Values of elastic constant C11, shear modulus and lattice parameter a are given for 7 crystals of space group P3m1 that contain sulfur. All were obtained from PBE+D3(BJ) calculations performed with the unnamed plane-wave code.

\begin{tabular}{lrrr}
\hline
crystal & C11 (GPa) & shear modulus (GPa) & a (Å) \\
\hline
In2TeS & 58.33 & 14 & 4.11 \\
PtW3Se6S2 & 167.02 & 37 & 3.26 \\
W2Mo2TeSe6S & 192.36 & 43 & 3.29 \\
In4TeSe2S & 60.71 & 15 & 4.07 \\
ZrHf2Se5S & 121.85 & 27 & 3.71 \\
Al4TeSe2S & 90.18 & 18 & 3.77 \\
Al8Se5S3 & 99.40 & 19 & 3.66 \\
\hline
\end{tabular}

The lattice parameter a is largest for In2TeS, at 4.11 Å, and smallest for PtW3Se6S2, at 3.26 Å. In general, the lattice parameter a is smaller where the shear modulus is higher. Contrary to this tendency, the lattice parameter a of W2Mo2TeSe6S (3.29 Å) is larger than that of PtW3Se6S2 (3.26 Å), even though the shear modulus of W2Mo2TeSe6S (43 GPa) is higher than that of PtW3Se6S2 (37 GPa).